Calculated elastic constant C13 and elastic constant C44 for 11 crystals of space group I4/mmm are given in the table. The calculations used PET-OMAD-S as implemented in UPET 0.3.1.

```
crystal,C13 (GPa),C44 (GPa)
Pb5Te4S,5.19,7.76
Ba2Hg,8.88,15.10
Ca4As2O,28.39,39.03
SrRu2P2,48.55,40.61
SrRh2P2,49.50,20.99
TiAl4,51.84,34.22
LaRu2P2,58.05,45.35
BaPd2P2,84.94,59.76
Ti2NbN3,99.28,103.25
Hf2TiN3,116.57,119.67
Ta8Au,169.46,68.67
```

As a rule, though not without exceptions, a higher elastic constant C44 goes together with a higher elastic constant C13 in this table. One departure from the trend: Ca4As2O has a higher elastic constant C44 than SrRh2P2 (39.03 GPa versus 20.99 GPa), while its elastic constant C13 is lower (28.39 GPa versus 49.50 GPa).